Density, band gap and lattice parameter a across crystals of space group P4_2/mcm

The table lists density, band gap and lattice parameter a for 6 crystals of space group P4_2/mcm, all computed with PBEsol in Quantum ESPRESSO.

```json
[
  {"crystal": "KSbF6", "density (g/cm³)": 3.36, "band gap (eV)": 4.99, "a (Å)": 5.256},
  {"crystal": "Cs2TiAg2S4", "density (g/cm³)": 4.57, "band gap (eV)": 1.45, "a (Å)": 5.932},
  {"crystal": "Y2O3", "density (g/cm³)": 4.81, "band gap (eV)": 0.54, "a (Å)": 5.307},
  {"crystal": "K2TiAg2Te4", "density (g/cm³)": 4.98, "band gap (eV)": 0.78, "a (Å)": 6.280},
  {"crystal": "Cs2TiAg2Te4", "density (g/cm³)": 5.59, "band gap (eV)": 0.88, "a (Å)": 6.429},
  {"crystal": "BaRu2PbO6", "density (g/cm³)": 8.61, "band gap (eV)": 0.00, "a (Å)": 5.595}
]
```

Where the band gap is larger, the density is mostly lower. Cs2TiAg2Te4 and Y2O3 go against this: Cs2TiAg2Te4 has the larger band gap (0.88 eV vs 0.54 eV), yet its density is higher (5.59 g/cm³ vs 4.81 g/cm³). At 8.61 g/cm³, the density of BaRu2PbO6 is the highest here. The density of KSbF6, 3.36 g/cm³, is the lowest.

Measured band gaps are usually larger than those calculated with PBEsol. Keep in mind that this type of calculation doesn't establish that every crystal listed can be made. Some are hypothetical.